The elastic constant C44 and volume per atom of crystals of three elements

In the following table I have gathered the elastic constant C44 and volume per atom of 10 crystals of three elements, which were obtained from rev-vdW-DF2 calculations carried out in CP2K 2026.2. Unlike the other columns, the mean atomic mass was not calculated but taken from the formula of each crystal.

```
crystal                     mean atomic mass (u)  C44 (GPa)  volume per atom (Å³)
SrZrN2 (R-3m)                              51.71        103                  14.7
TaCdSe2 (P-6m2)                           112.83          5                  23.7
ScAuSn (half-Heusler)                     120.21         56                  22.9
Sc3GaC (Pm-3m)                             43.32         79                  17.7
In3AsP2 (I-4m2)                            80.22         36                  27.4
RbCdBr3 (cubic perovskite)                 87.52         10                  33.7
Sc3InC (Pm-3m)                             52.34         82                  18.6
ScPtSb (half-Heusler)                     120.60         60                  21.7
Li2InAg (F-43m)                            59.14         37                  17.9
CsCdBr3 (cubic perovskite)                 97.01         12                  34.3
```

- At 103 GPa, the elastic constant C44 of SrZrN2 is the highest in the table, whereas TaCdSe2 has the lowest elastic constant C44, with 5 GPa.
- Crystals with a larger volume per atom tend to have a lower elastic constant C44, although this is a general tendency and not a strict rule.
- An example that breaks the trend is ScPtSb, whose volume per atom of 21.7 Å³ is larger than the 17.9 Å³ of Li2InAg, but whose elastic constant C44 of 60 GPa is higher than the 37 GPa of Li2InAg.
- Another case that goes against the trend involves CsCdBr3 and TaCdSe2, where the volume per atom of CsCdBr3 (34.3 Å³) is larger than that of TaCdSe2 (23.7 Å³), while the elastic constant C44 of CsCdBr3, at 12 GPa, is higher than that of TaCdSe2, at 5 GPa.
- Although the volume per atom of Sc3GaC (17.7 Å³) is almost equal to that of Li2InAg (17.9 Å³), the two crystals differ clearly in elastic constant C44, with 79 GPa and 37 GPa.
- The mean elastic constant C44 of the other crystals is 65 GPa, while the 3 that contain cadmium reach a mean of 9 GPa.